Using r2SCAN in the unnamed code, I worked out the density of states near the Fermi level, outward shift of the neighbours and maximum shift of a host atom for 6 point defects in crystals that contain hafnium, and these calculated values make up the table below.

```
crystal    crystal structure                                     defect  DOS within 0.4 eV of the Fermi level (states/eV per atom)  mean outward shift of neighbours (Å)  max. shift of a host atom (Å)
HfMo2            cubic Laves               Hf vacancy, cell of 23 atoms                                                      0.748                                   0.0                           0.01
Hf3TiN4                 C2/m  N vacancy (site 4 of 5), cell of 47 atoms                                                      0.345                                   0.0                           0.06
Hf2Ti2C3N               R-3m               Hf vacancy, cell of 31 atoms                                                      0.241                                   0.1                           0.08
HfN                NiAs type               Hf vacancy, cell of 35 atoms                                                      0.231                                   0.1                           0.11
ZrHfN2                 P-6m2                N vacancy, cell of 47 atoms                                                      0.272                                   0.0                           0.08
ZrHfV4                 F-43m               Hf vacancy, cell of 23 atoms                                                      1.362                                   0.1                           0.21
```

In most cases a larger maximum shift of a host atom goes with a larger outward shift of the neighbours. The maximum shift of a host atom ranges from 0.01 Å for the Hf vacancy in HfMo2 up to 0.21 Å for the Hf vacancy in ZrHfV4.